For 8 crystals that contain nitrogen, the table gives maximum zone-centre phonon frequency without LO shift and formation energy as calculated with PET-OMAD-S in UPET.

| crystal | structure | max. phonon at Γ, no LO shift (cm⁻¹) | formation energy (eV/atom) |
|---|---|---|---|
| Ge3N4 | I-43d | 832 | −0.15 |
| Al2In3BN6 | P3m1 | 1149 | −0.37 |
| Sc3B2N5 | I4/mmm | 910 | −0.61 |
| Al2B3AsN4 | Cm | 1005 | −0.69 |
| ScGaInN3 | Cm | 661 | −0.75 |
| Ti2ZnN2 | P4mm | 655 | −0.93 |
| Hf2Nb5N7 | C2/m | 620 | −1.41 |
| ZrHf3Ti2N6 | Pm | 589 | −1.93 |

The highest formation energy in the table belongs to Ge3N4, −0.15 eV/atom, the lowest to ZrHf3Ti2N6, −1.93 eV/atom. The maximum zone-centre phonon frequency without LO shift mostly rises with the formation energy: a higher formation energy tends to mean a higher maximum zone-centre phonon frequency without LO shift. Compare Ge3N4 with Al2B3AsN4: formation energy −0.15 eV/atom against −0.69 eV/atom, maximum zone-centre phonon frequency without LO shift 832 cm⁻¹ against 1005 cm⁻¹. The formation energy of Ge3N4 is higher, and still its maximum zone-centre phonon frequency without LO shift is lower.